### Band gap, ionisation energy, electron affinity and surface energy in a set of films that contain scandium

We calculated the band gap, ionisation energy, electron affinity and surface energy of 9 films that contain scandium with r2SCAN in VASP, and the table collects the results.

```
crystal           crystal structure   film  band gap (eV)  ionisation energy (eV)  electron affinity (eV)  surface energy (J/m²)
Y2ScAlO6(11-20)               P-6m2  5.3 Å          3.440                     5.0                     1.6                    1.3
ScGaO3(001)                    Pnma  5.0 Å          3.440                     6.8                     3.3                    1.6
ScAl3N4(11-20)                 P3m1  8.0 Å          2.946                     5.1                     2.1                    1.9
ScTlS2(11-20)              P6_3/mmc  7.5 Å          2.093                     5.0                     2.9                    0.6
Sc3In2N5(010)                  Immm  6.8 Å          1.631                     4.1                     2.4                    1.2
ScAl2InN4(11-20)               P3m1  5.0 Å          1.314                     4.7                     3.4                    1.7
ScCuTe2(11-20)                 P3m1  4.2 Å          1.313                     5.3                     3.9                    0.3
ScInCu2O4(11-20)              P-3m1  6.5 Å          0.852                     4.5                     3.7                    1.1
ScInN2(110)                  P4/mmm  4.6 Å          0.248                     3.9                     3.6                    1.1
```

The largest electron affinity belongs to ScCuTe2(11-20), at 3.9 eV. The smallest belongs to Y2ScAlO6(11-20), at 1.6 eV. A larger electron affinity tends to go with a smaller band gap in this table. For ScGaO3(001) and Sc3In2N5(010), the electron affinity is 3.3 eV and 2.4 eV, and the band gap is 3.440 eV and 1.631 eV. Here the crystal with the larger electron affinity has the larger band gap, against the tendency. ScCuTe2(11-20) and ScInN2(110) form a further exception: ScCuTe2(11-20) has the larger electron affinity (3.9 eV against 3.6 eV), yet its band gap of 1.313 eV is larger than the 0.248 eV of ScInN2(110).